# Crystals with the Heusler structure: mean nearest-neighbour distance, maximum zone-centre phonon frequency without LO shift and minimum optical phonon frequency

This brief covers 7 crystals with the Heusler structure. Their mean nearest-neighbour distance, maximum zone-centre phonon frequency without LO shift and minimum optical phonon frequency, as listed in the table, were calculated with HSE06 in the unnamed code.

| crystal | mean nearest-neighbour distance (Å) | max. phonon at Γ, no LO shift (cm⁻¹) | min. optical phonon at Γ (cm⁻¹) |
|---|---|---|---|
| Ta2IrW | 2.7668 | 195 | 141 |
| TaW2Mo | 2.7589 | 230 | 175 |
| MnAlCu2 | 2.6042 | 259 | 132 |
| MgScCu2 | 2.7772 | 267 | 92 |
| CrCo2Ge | 2.4629 | 285 | 221 |
| AlFeCo2 | 2.4607 | 350 | 239 |
| LiCo2Ge | 2.3876 | 516 | 270 |

As a rule, though not without exception, the crystals with a higher minimum optical phonon frequency show a smaller mean nearest-neighbour distance. The tendency does not hold for Ta2IrW compared with MnAlCu2. Although the minimum optical phonon frequency of Ta2IrW is higher, 141 cm⁻¹ as opposed to 132 cm⁻¹, its mean nearest-neighbour distance of 2.7668 Å is larger than the 2.6042 Å of MnAlCu2. Among the crystals listed, MgScCu2 has the largest mean nearest-neighbour distance (2.7772 Å) and LiCo2Ge the smallest (2.3876 Å).